The table lists mean nearest-neighbour distance, band gap and density for 15 crystals that contain chlorine, calculated with PBEsol in Quantum ESPRESSO. Mean atomic masses come from the chemical formulas, not from the calculations. Not every crystal here is known to be makeable. Calculations of this kind cannot settle that, and some of the structures exist only on paper.

| crystal | structure | mean nearest-neighbour distance (Å) | mean atomic mass (u) | band gap (eV) | density (g/cm³) |
|---|---|---|---|---|---|
| CsNbCl3 | P6_3/mmc | 2.729 | 66.43 | 0.0 | 4.162 |
| V4AsC2Cl | P-6m2 | 2.162 | 42.27 | 0.0 | 6.016 |
| La10Sn6ICl | P-31m | 3.221 | 125.76 | 0.0 | 6.854 |
| K10N3Cl | P-6m2 | 2.853 | 33.46 | 0.0 | 1.597 |
| Ag5Cl4F | I4/mmm | 2.510 | 70.01 | 0.2 | 5.696 |
| K2SnPbCl6 | P4/mmm | 2.979 | 61.68 | 1.0 | 3.019 |
| RbKPtCl6 | F-43m | 2.573 | 59.15 | 1.7 | 3.770 |
| CsPbCl3 | R3m | 3.025 | 89.29 | 1.8 | 4.198 |
| PbCl2 | fluorite | 2.996 | 92.70 | 3.2 | 5.575 |
| Mg3H2Cl4 | I4/mmm | 2.134 | 24.08 | 3.7 | 1.860 |
| KZn2BCl2O3 | R32 | 1.893 | 33.28 | 3.8 | 2.720 |
| CsKCl2 | R-3m | 3.224 | 60.73 | 4.9 | 2.864 |
| K3Na2Cl5 | Immm | 2.904 | 34.05 | 4.9 | 2.098 |
| K2ClF | P4/mmm | 2.947 | 33.16 | 5.1 | 2.150 |
| Li2HClO | Pnma | 1.611 | 13.27 | 5.2 | 1.523 |

Crystals with a larger mean nearest-neighbour distance tend to have a higher mean atomic mass as well. Not every pair follows the rule. The mean nearest-neighbour distance of K2ClF is larger than that of Ag5Cl4F, 2.947 Å against 2.510 Å, yet its mean atomic mass, 33.16 u, is lower than that of Ag5Cl4F, 70.01 u. The mean nearest-neighbour distance ranges from 1.611 Å for Li2HClO to 3.224 Å for CsKCl2.